Using UPET, I obtained the maximum shift of a host atom and outward shift of the neighbours of 17 molybdenum vacancies at the PET-MAD-S 1.6 level. These calculated values are listed in the table.

```
crystal,crystal structure,defect,max. shift of a host atom (Å),mean outward shift of neighbours (Å)
MoO3,P2_1/c,"Mo vacancy (site 1 of 2), cell of 31 atoms",1.413,-0.463
V2RuMo,Heusler,"Mo vacancy, cell of 31 atoms",0.059,-0.059
W2Mo2Si5Ge3,Pm,"Mo vacancy (next to 5 Ge and 5 Si), cell of 23 atoms",0.115,-0.041
Al2Mo3C,P4_132,"Mo vacancy, cell of 23 atoms",0.170,-0.035
Nb2MoSi6,C222,"Mo vacancy, cell of 35 atoms",0.103,-0.033
MoTe2,–,"Mo vacancy, sheet, cell of 35 atoms",0.352,-0.032
MoSi2,P6_222,"Mo vacancy, cell of 26 atoms",0.073,-0.031
HfMoPb2S4,P-6m2,"Mo vacancy, cell of 31 atoms",0.622,-0.022
Rh3Mo,P6_3/mmc,"Mo vacancy, cell of 23 atoms",0.032,-0.003
WMo3N4,P-6m2,"Mo vacancy (site 1 of 2), cell of 31 atoms",0.155,0.021
Ti2NbMoN4,P-3m1,"Mo vacancy, cell of 31 atoms",0.155,0.029
WMoN2,P3m1,"Mo vacancy (site 1 of 2), cell of 31 atoms",0.147,0.032
W3Mo2N5,Cm,"Mo vacancy (site 1 of 2), cell of 29 atoms",0.109,0.060
W2MoN3,R32,"Mo vacancy, cell of 23 atoms",0.072,0.064
MoSi3C4,P3m1,"Mo vacancy, cell of 31 atoms",0.115,0.089
NbMo2CN2,P3m1,"Mo vacancy (next to 6 N), cell of 23 atoms",0.104,0.094
KAgMo2C2,P-6m2,"Mo vacancy, cell of 23 atoms",0.145,0.127
```

The maximum shift of a host atom and the outward shift of the neighbours show no consistent relation across these crystals.